This entry records the electron–phonon coupling constant and Drude plasma energy of 10 crystals that contain copper. The values came from PBEsol calculations run in the unnamed code.

```
crystal            electron–phonon coupling λ  Drude plasma energy (eV)
Cu2Pt (Cmcm)                            0.103                       5.5
NiCu2 (I4/mmm)                          0.132                       6.3
AlCu (Pmmn)                             0.237                       6.6
Cu2Rh (Immm)                            0.244                       5.6
AlCu (WC type)                          0.249                       6.2
LaCu2Si2 (I4/mmm)                       0.249                       4.9
Al2Cu (I4/mcm)                          0.375                       8.8
CuIr (Pmmn)                             0.383                       5.2
Ta3Cu2 (I4/mmm)                         0.447                       4.8
InCuAu2 (P4/mmm)                        0.559                       8.4
```

Comparing the Drude plasma energy with the electron–phonon coupling constant gave no clear pattern for this set.